### Computed volume per atom and density: crystals that contain oxygen

For 14 crystals that contain oxygen, volume per atom and density were calculated with PET-OMAD-S in UPET 0.3.1 and are tabulated below.

| crystal | volume per atom (Å³) | density (g/cm³) |
|---|---|---|
| TiGe3O8 (P-4m2) | 21.705 | 2.510 |
| ZrTiO4 (Pmc2_1) | 18.435 | 3.049 |
| LuYO3 (P6_3/mmc) | 14.840 | 6.979 |
| HfSnO3 (cubic perovskite) | 13.732 | 8.348 |
| Y2GaInO6 (P-6m2) | 13.183 | 5.774 |
| V2ZnCdO7 (C2/m) | 12.905 | 4.582 |
| CuW2O6 (Fm-3m) | 12.506 | 7.778 |
| ScZn3InO6 (R3m) | 12.451 | 5.479 |
| RbKW2O6 (Fm-3m) | 12.240 | 7.980 |
| Ta2NbWO8 (C2/m) | 11.498 | 9.226 |
| SrCa5V4O14 (Amm2) | 11.347 | 4.364 |
| MgZnO2 (P-6m2) | 11.186 | 4.516 |
| CuWO4 (P-1) | 11.023 | 7.818 |
| ZnBeO2 (I-42d) | 8.974 | 4.922 |

In this set, the volume per atom does not follow the density in any clear way. Dividing the mean atomic mass (u) by the volume per atom (Å³) and multiplying by 1.6605 gives the density in g/cm³. The 4 crystals that contain tungsten have a mean density of 8.200 g/cm³, the others one of 5.052 g/cm³.